The table lists the minimum direct gap and volume per atom of 14 crystals of three elements. All values were calculated with optB88-vdW in SIESTA 5.4.2.

| crystal | structure | minimum direct gap (eV) | volume per atom (Å³) |
|---|---|---|---|
| LiTaO3 | Cmcm | 3.63 | 14.146 |
| NbRuP | half-Heusler | 1.49 | 16.809 |
| ZnSiP2 | I-42d | 1.44 | 19.753 |
| Cd5Se2S3 | R3m | 0.68 | 27.458 |
| LaHO | Fddd | 2.34 | 17.616 |
| HfTiO4 | Pmmn | 2.24 | 10.633 |
| YAgO2 | P6_3/mmc | 2.67 | 16.737 |
| LaSiO | R-3m | 0.80 | 20.518 |
| ZnCO3 | R-3c | 4.74 | 9.584 |
| Zr3TiS8 | Amm2 | 0.50 | 20.319 |
| KTaO3 | cubic perovskite | 2.72 | 12.942 |
| CdCO3 | R-3c | 3.68 | 11.776 |
| TaAlO4 | Cmmm | 1.82 | 10.595 |
| Ge4Se3S | Pmm2 | 0.91 | 23.542 |

The minimum direct gap of ZnCO3 is 4.74 eV, the largest in the table. The minimum direct gap of Zr3TiS8 is 0.50 eV, the smallest. The minimum direct gap and the volume per atom tend to move in opposite directions. Where the minimum direct gap is larger, the volume per atom is mostly smaller. Compare LiTaO3 with TaAlO4. The minimum direct gap is larger for LiTaO3 (3.63 eV) than for TaAlO4 (1.82 eV). Still, the volume per atom of LiTaO3 is larger, at 14.146 Å³ against 10.595 Å³.